# Crystals that contain platinum and their shear modulus, density and volume per atom

The table below lists the shear modulus, density and volume per atom of 8 crystals that contain platinum, as calculated with MACE-MPA-0 in MACE.

```
crystal        structure  shear modulus (GPa)  density (g/cm³)  volume per atom (Å³)
Mn2Cu4PtSnS8        Amm2                   17             4.96                19.552
NiPd4Pt3Si8           Pm                   65             9.18                14.628
MnPt3O8             C2/m                   72             9.54                11.144
CoPdPt2Si2Ge2       I4mm                   49            10.83                14.513
MnNiPdPt            P2/m                   71            12.09                14.260
NiPtMo              Imm2                  122            13.81                14.020
ScPt5             P6/mmm                   59            15.78                17.895
Au8Pt             I4/mmm                   24            18.41                17.749
```

NiPtMo shows the highest shear modulus in the table (122 GPa), while the lowest belongs to Mn2Cu4PtSnS8 (17 GPa). In general, a larger volume per atom goes together with a lower shear modulus. NiPd4Pt3Si8 and CoPdPt2Si2Ge2 form an exception: with volume per atom values of 14.628 Å³ and 14.513 Å³, the shear modulus of NiPd4Pt3Si8 (65 GPa) is higher than that of CoPdPt2Si2Ge2 (49 GPa). For the 3 crystals that contain nickel, the shear modulus averages 86 GPa, against 44 GPa for the other crystals. MnNiPdPt and NiPtMo have nearly the same volume per atom (14.260 Å³ and 14.020 Å³) but clearly different shear moduli: 71 GPa and 122 GPa.